**Computed density of states near the Fermi level and energy above the bulk for single layers**

Calculated values of density of states near the Fermi level and energy above the bulk for 12 single layers are given below. All runs used PBE+D3(BJ) in GPAW.

<table>
<tr><th>crystal</th><th>DOS within 0.2 eV of the Fermi level (states/eV per atom)</th><th>energy above the bulk (J/m²)</th></tr>
<tr><td>NiPtSe2</td><td>0.63</td><td>0.90</td></tr>
<tr><td>ZrMo3Te5Se3</td><td>0.52</td><td>0.64</td></tr>
<tr><td>TiTeS</td><td>0.45</td><td>0.55</td></tr>
<tr><td>VPtSe3S</td><td>0.44</td><td>0.60</td></tr>
<tr><td>Nb4FeSe8</td><td>0.42</td><td>0.61</td></tr>
<tr><td>HgSnSe3</td><td>0.37</td><td>0.41</td></tr>
<tr><td>Mo4Te7S</td><td>0.32</td><td>0.59</td></tr>
<tr><td>NbW3Te6Se2</td><td>0.26</td><td>0.61</td></tr>
<tr><td>MnSnH3</td><td>0.26</td><td>0.55</td></tr>
<tr><td>LaLuTe6</td><td>0.23</td><td>0.45</td></tr>
<tr><td>AuSe</td><td>0.16</td><td>0.52</td></tr>
<tr><td>YNbSe4</td><td>0.16</td><td>0.49</td></tr>
</table>

The energy above the bulk was highest for NiPtSe2 (0.90 J/m²) and lowest for HgSnSe3 (0.41 J/m²). In most cases, a crystal with a higher density of states near the Fermi level also showed a higher energy above the bulk. Against this tendency, the energy above the bulk of TiTeS (0.55 J/m²) was lower than that of NbW3Te6Se2 (0.61 J/m²), even though TiTeS had the higher density of states near the Fermi level (0.45 states/eV per atom against 0.26 states/eV per atom).